# Table of mean nearest-neighbour distance, formation energy, degree of spin polarisation near the Fermi level and density for a set of crystals that contain cobalt

The following table gives calculated values for 15 crystals that contain cobalt. The mean nearest-neighbour distance, formation energy, degree of spin polarisation near the Fermi level and density were computed with PBE, and all runs were performed with Quantum ESPRESSO 7.5.

| crystal | mean nearest-neighbour distance (Å) | formation energy (eV/atom) | degree of spin polarisation (%) | density (g/cm³) |
|---|---|---|---|---|
| CoNi2Ru (Cmmm) | 2.51 | 0.1204 | 41 | 9.754 |
| Co6SiGe (P4/mmm) | 2.47 | -0.1134 | 79 | 8.564 |
| Fe2CoNi (P4mm) | 2.47 | 0.0111 | 62 | 8.327 |
| Co7Ru (Cmm2) | 2.48 | 0.0825 | 20 | 9.482 |
| ScCo2CuS4 (P4/mmm) | 2.36 | -0.4231 | 3 | 4.716 |
| MnCoTe2S2 (Pm) | 2.38 | -0.2276 | 22 | 6.418 |
| MnCoTeSe (P3m1) | 2.59 | -0.0937 | 33 | 7.060 |
| CoNiRu2 (P-6m2) | 2.55 | 0.1481 | 13 | 10.683 |
| CoAg (WC type) | 2.72 | 0.4585 | 74 | 9.480 |
| Al4CoNi2Pt (I4/mmm) | 2.55 | -0.6615 | 22 | 7.782 |
| Co7Pd3 (P3m1) | 2.51 | 0.0799 | 68 | 9.734 |
| Co2CuAg (P-6m2) | 2.57 | 0.3464 | 71 | 9.183 |
| Co3Cu5 (P2/m) | 2.45 | 0.1473 | 57 | 8.885 |
| TiAl2Co (R-3m) | 2.57 | -0.1625 | 26 | 4.581 |
| Co4N (P-43m) | 1.76 | 0.2958 | 35 | 7.914 |

Of the crystals in the table, CoAg has the highest formation energy, at 0.4585 eV/atom, and Al4CoNi2Pt the lowest, at -0.6615 eV/atom. On the whole, formation energy and density move in the same direction across the table, although individual crystals depart from this. The comparison of Co4N with Co7Pd3 runs against this tendency. Although the formation energy of Co4N is higher, at 0.2958 eV/atom compared with 0.0799 eV/atom, its density of 7.914 g/cm³ is lower than the 9.734 g/cm³ of Co7Pd3.